### Surface energy, ionisation energy and minimum direct gap of films that contain gallium

Below are surface energy, ionisation energy and minimum direct gap of 14 films that contain gallium. The values come from LDA calculations run in GPAW 26.7.0.

| crystal | crystal structure | film | surface energy (J/m²) | ionisation energy (eV) | minimum direct gap (eV) |
|---|---|---|---|---|---|
| Ga2InSb3(100) | I-4m2 | 4.4 Å | 0.52 | 4.92 | 0.7 |
| GaP(110) | zinc blende | 9.6 Å | 0.99 | 5.51 | 1.6 |
| GaAlSb2(11-20) | R3m | 8.6 Å | 0.67 | 4.91 | 1.0 |
| Ga2Te3(010) | Cc | 14.2 Å | 0.45 | 5.08 | 0.4 |
| AlGaSbAs(11-20) | P3m1 | 6.2 Å | 0.69 | 5.27 | 0.9 |
| GaTlSe2(100) | I4/mcm | 7.8 Å | 0.28 | 5.88 | 0.9 |
| Ga2GeTe(11-20) | R3m | 4.2 Å | 0.53 | 5.20 | 1.1 |
| Ga2O3(0001) | R-3c | 6.7 Å | 1.47 | 7.74 | 3.1 |
| AlGa2Sb3(11-20) | P3m1 | 4.3 Å | 0.57 | 5.12 | 1.3 |
| GaAl3As4(010) | Cm | 8.0 Å | 0.79 | 5.64 | 1.7 |
| GaIn2AsP2(010) | Imm2 | 18.3 Å | 0.86 | 5.10 | 0.8 |
| GaInSb2(100) | Pmn2_1 | 6.6 Å | 0.52 | 5.10 | 0.9 |
| GaAuTe2(11-20) | P3m1 | 4.4 Å | 0.22 | 5.54 | 1.8 |
| Ga2S3(100) | Imm2 | 12.6 Å | 0.60 | 6.14 | 1.8 |

Ga2O3(0001) has the highest ionisation energy, 7.74 eV. GaAlSb2(11-20) has the lowest, 4.91 eV. As a rule, the ionisation energy is higher in crystals whose minimum direct gap is larger. AlGa2Sb3(11-20) and GaTlSe2(100) go against this tendency. AlGa2Sb3(11-20) has the larger minimum direct gap (1.3 eV against 0.9 eV), yet its ionisation energy is lower: 5.12 eV against 5.88 eV. Mean ionisation energy: 5.06 eV for the 5 crystals that contain antimony, 5.76 eV for the rest.